Crystals that contain aluminium: elastic constant C12, Grüneisen parameter, elastic constant C11 and shear modulus

For each of 7 crystals that contain aluminium the table gives elastic constant C12, Grüneisen parameter, elastic constant C11 and shear modulus from PET-OMAD-S calculations run in UPET.

| crystal | structure | C12 (GPa) | Grüneisen parameter at 300 K | C11 (GPa) | shear modulus (GPa) |
|---|---|---|---|---|---|
| AlGaCo2 | Heusler | 149 | 1.801 | 247.4 | 88.9 |
| Al2CoCu | Heusler | 141 | 2.118 | 179.1 | 57.1 |
| AlCuAg | P3m1 | 87 | 1.168 | 173.8 | 51.3 |
| AlIn3P4 | P-4m2 | 34 | 0.646 | 121.1 | 33.0 |
| AlIn3P4 | P3m1 | 51 | 0.627 | 113.7 | 31.9 |
| Al3SbAs2 | I-4m2 | 26 | 0.394 | 109.0 | 32.3 |
| AlGaHgS4 | I-4 | 27 | 0.650 | 60.6 | 23.3 |

On the whole, the Grüneisen parameter is larger for crystals whose elastic constant C12 is higher. The tendency fails for AlIn3P4 (P3m1) compared with AlGaHgS4. Its elastic constant C12 is higher (51 GPa against 27 GPa), but its Grüneisen parameter is smaller (0.627 against 0.650). Of all entries, Al2CoCu reaches the largest Grüneisen parameter, 2.118, while Al3SbAs2 has the smallest Grüneisen parameter, 0.394.